Calculated density and volume per atom for crystals that contain niobium

Below are 16 crystals that contain niobium. For each, the table gives density and volume per atom, calculated with r2SCAN in VASP.

| crystal | structure | density (g/cm³) | volume per atom (Å³) |
|---|---|---|---|
| ZrTi2Nb2N5 | R3m | 6.992 | 10.5 |
| TaNbN2 | C2/m | 11.585 | 10.8 |
| NbSi7C8 | Cm | 3.694 | 10.8 |
| Hf3NbO8 | Amm2 | 9.640 | 10.9 |
| Hf2NbVC4 | Pmmm | 10.067 | 11.3 |
| HfTa2NbO8 | Imm2 | 8.796 | 12.0 |
| BaCaNb2O6 | P4/mmm | 5.749 | 13.3 |
| NbWSiC | Pmm2 | 9.628 | 13.7 |
| ZrNbGe2O6 | Amm2 | 5.128 | 13.8 |
| NbWMoSi6 | Fmm2 | 7.245 | 13.8 |
| TaNb2Al7Ni2 | Cm | 6.216 | 15.0 |
| TiNbAl10 | R-3 | 3.562 | 16.0 |
| Zr2TiNbSi4 | Pm | 5.530 | 16.3 |
| Nb8Ni2SiSb | P422 | 8.328 | 16.8 |
| TaNbAs2 | R-3m | 9.711 | 18.1 |
| NbHg | Pmma | 12.799 | 19.0 |

Density and volume per atom do not follow each other in any clear way in this set. To find the density, divide the mean atomic mass by the volume per atom. Taking mass in u and volume in Å³, a factor of 1.6605 converts the result to g/cm³.

A similar density does not mean a similar volume per atom. NbWSiC and TaNbAs2 show this: 9.628 g/cm³ and 9.711 g/cm³, but 13.7 Å³ and 18.1 Å³. Of all the crystals here, NbHg has the highest density. Its value is 12.799 g/cm³. The lowest density is that of TiNbAl10, 3.562 g/cm³. Group the crystals by whether they contain titanium. There are 3 that do, with a mean density of 5.361 g/cm³. The others have a mean of 8.353 g/cm³. Not all of these crystals may be possible to make. The calculations do not settle this, and some exist only on paper.